The following table presents the elastic constant C12, elastic constant C44 and shear modulus of 18 crystals of space group P4/mmm, as calculated with PBEsol using GPAW 26.7.0.

| crystal | C12 (GPa) | C44 (GPa) | shear modulus (GPa) |
|---|---|---|---|
| KAgCl2 | 35.23 | 6.99 | 11.5 |
| CsRbF2 | 39.93 | 4.77 | 12.8 |
| Cs2LiInCl6 | 14.52 | 10.84 | 13.3 |
| CsMg4As2P | 15.37 | 12.46 | 20.7 |
| NaLiH2 | 9.16 | 29.98 | 27.7 |
| Li6BiAs | -11.54 | 48.81 | 27.8 |
| Ti3Pd5 | 201.70 | 67.90 | 44.8 |
| SrCuO2 | 131.30 | 53.17 | 70.0 |
| Al2GaF9 | 37.19 | 41.81 | 70.7 |
| ZrZn2Ga | 83.89 | 82.48 | 74.7 |
| Al2Ru | 41.66 | 74.76 | 76.1 |
| TaVRu2 | 161.25 | 82.62 | 83.7 |
| TaAlCo2 | 153.28 | 126.82 | 100.2 |
| YInN2 | 76.56 | 108.26 | 107.6 |
| VMo7 | 212.57 | 103.65 | 122.9 |
| Lu3InN4 | 87.56 | 128.19 | 134.7 |
| ZrTiN2 | 208.51 | 141.80 | 178.7 |
| TaMoC2 | 304.81 | 166.01 | 213.2 |

A higher elastic constant C44 is, for the most part, accompanied by a higher elastic constant C12. A counterexample is provided by Li6BiAs and CsRbF2. With an elastic constant C44 of 48.81 GPa, Li6BiAs exceeds the 4.77 GPa of CsRbF2 in this respect, yet its elastic constant C12 is lower: -11.54 GPa, as opposed to 39.93 GPa for CsRbF2. The elastic constant C12 ranges from -11.54 GPa for Li6BiAs to 304.81 GPa for TaMoC2. Taken as a group, the 3 crystals that contain tantalum reach a mean elastic constant C12 of 206.45 GPa. The mean for the rest of the table is 78.91 GPa.